Electron affinity, ionisation energy and minimum direct gap for a set of films with (001) faces

The electron affinity, ionisation energy and minimum direct gap of 6 films with (001) faces were calculated with CP2K 2026.2 at the PBE+D3(BJ) level and are collected in the table. All structures were relaxed with PBE before these calculations.

```
crystal,crystal structure,film,electron affinity (eV),ionisation energy (eV),minimum direct gap (eV)
MgGeO3(001),C2/c,10.3 Å,4.744,6.728,2.0
MgSiO3(001),C2/m,5.6 Å,3.910,6.554,2.6
CsGaS2(001),C2/c,13.8 Å,2.582,5.209,2.6
KSbS2(001),C2/c,14.8 Å,3.409,4.839,1.4
Mg2ZnO3(001),Immm,9.1 Å,3.048,4.399,1.4
Rb5H4Cl(001),I4/mmm,9.3 Å,0.856,3.509,2.7
```

- On the whole, the electron affinity is larger where the ionisation energy is higher.
- Compare CsGaS2(001) and KSbS2(001): 5.209 eV against 4.839 eV for the ionisation energy, but 2.582 eV against 3.409 eV for the electron affinity, so the electron affinity of CsGaS2(001) is smaller despite its higher ionisation energy.
- The highest ionisation energy belongs to MgGeO3(001) (6.728 eV), the lowest ionisation energy to Rb5H4Cl(001) (3.509 eV).
- Of the crystals listed, 3 contain oxygen. Their mean ionisation energy is 5.894 eV, compared with 4.519 eV for the rest.